The following table reports calculated electron affinity and band gap for 13 films that contain lead, obtained with HSE06@PBE in GPAW 26.7.0. The crystal structures used in these calculations had been relaxed beforehand with PBEsol.

```
crystal           crystal structure                    film  electron affinity (eV)  band gap (eV)
CsPbBr3(010)                   Pnma                   4.5 Å                   2.261           4.70
MoPbO4(001)                  I4_1/a                   6.0 Å                   3.452           4.43
PbI2(001)                    rutile                   4.7 Å                   3.299           3.29
CaPbS2(11-20)                  R-3m                   8.1 Å                   2.287           2.55
CdPbSe2(11-20)                 R-3m                   4.2 Å                   3.216           2.32
CdPbSeS(11-20)                  R3m                   6.0 Å                   3.331           2.10
CaPbTeSe(11-20)                   –  9 Å, Se at the surface                   2.803           2.06
Pb5SeS4(010)                   Immm                   8.9 Å                   3.342           1.33
PbSnS2(10-10)                  R-3m                   7.1 Å                   4.021           1.24
SnPbTeSe(11-20)                 R3m                   8.8 Å                   3.633           1.17
Ge2PbSe3(001)                     –  9 Å, Ge at the surface                   4.420           1.09
SnPb2TeSe2(010)                Imm2                  12.4 Å                   3.416           0.96
SnPb3Te2Se2(100)               C2/m                  14.4 Å                   3.510           0.62
```

The largest electron affinity in the table belongs to Ge2PbSe3(001) (4.420 eV) and the smallest electron affinity to CsPbBr3(010) (2.261 eV). In general, the band gap decreases as the electron affinity increases, so that a larger electron affinity mostly goes with a smaller band gap. This trend is not without exceptions. MoPbO4(001) has a larger electron affinity than CaPbTeSe(11-20) (3.452 eV against 2.803 eV), yet its band gap is larger (4.43 eV against 2.06 eV).